Data on volume per atom, Poisson's ratio and density for crystals of space group P31m that contain phosphorus

For 12 crystals of space group P31m that contain phosphorus, the volume per atom, Poisson's ratio and density were calculated with GFN1-xTB using tblite and are given below.

| crystal | volume per atom (Å³) | Poisson's ratio | density (g/cm³) |
|---|---|---|---|
| In6As3P2N | 25.20 | 0.3614 | 5.4 |
| In6P5N | 24.94 | 0.3340 | 4.8 |
| AlGa2In3As3P3 | 24.07 | 0.3244 | 4.8 |
| Al6SbAs3P2 | 21.93 | 0.3136 | 3.6 |
| Al6As3P2N | 19.61 | 0.3066 | 3.3 |
| AlGa2In3P6 | 23.95 | 0.3052 | 4.0 |
| Al3GaIn2P6 | 23.05 | 0.2988 | 3.4 |
| Al5GaAs3P3 | 21.67 | 0.2885 | 3.3 |
| Al3Ga2InP6 | 22.40 | 0.2843 | 3.2 |
| Al5GaP6 | 21.60 | 0.2655 | 2.5 |
| B6P5N | 10.78 | 0.1735 | 3.0 |
| B6PN5 | 6.85 | 0.1618 | 3.4 |

A higher Poisson's ratio mostly goes with a larger volume per atom. The trend does not hold for Al6As3P2N and Al3Ga2InP6. Although the Poisson's ratio of Al6As3P2N is higher (0.3066 versus 0.2843), its volume per atom, 19.61 Å³, is smaller than that of Al3Ga2InP6, 22.40 Å³. Among these crystals, the Poisson's ratio of In6As3P2N is highest, at 0.3614. That of B6PN5 is lowest, at 0.1618. A mean Poisson's ratio of 0.3180 is found for the 6 crystals that contain indium, against 0.2516 for all others.